**Computed minimum direct gaps for a set of crystals that contain potassium**

The table lists the minimum direct gaps of 13 crystals that contain potassium, calculated with PBE in GPAW 26.7.0. All structures used here had previously been relaxed with r2SCAN. The mean atomic mass column is derived from the formula, not from the calculations.

```
crystal	structure	minimum direct gap (eV)	mean atomic mass (u)
KMgBi	P4/nmm	0.5	90.79
K3AuO	Pm-3m	0.6	66.05
K2CuSbBr6	Fm-3m	1.4	74.29
KScTeS	Pmm2	1.6	60.93
K2TiCl6	P2_1/c	2.2	37.64
K2S	antifluorite	2.3	36.75
K2SnCl6	P2_1/c	2.9	45.51
KSbO3	R-3	3.2	41.77
KScHf2O6	Amm2	3.6	53.70
KScHf2O6	Pmm2	3.9	53.70
K2TeOF4	Cmcm	4.9	37.22
KCl	CsCl type	5.1	37.27
K2SiF6	Fm-3m	7.7	24.47
```

The minimum direct gap is largest for K2SiF6, at 7.7 eV, and smallest for KMgBi, at 0.5 eV. As a rule, though not always, a higher mean atomic mass comes with a smaller minimum direct gap. KScHf2O6 (Pmm2) and K2S run against this trend. The mean atomic mass of KScHf2O6 (Pmm2) is higher (53.70 u versus 36.75 u), while its minimum direct gap is larger (3.9 eV versus 2.3 eV). The same departure is seen for KScHf2O6 (Amm2) relative to K2TiCl6, where KScHf2O6 (Amm2) has the higher mean atomic mass (53.70 u against 37.64 u) and yet a minimum direct gap that is larger (3.6 eV versus 2.2 eV). K2TiCl6 and KCl have almost the same mean atomic mass (37.64 u and 37.27 u) but clearly different values of minimum direct gap (2.2 eV and 5.1 eV).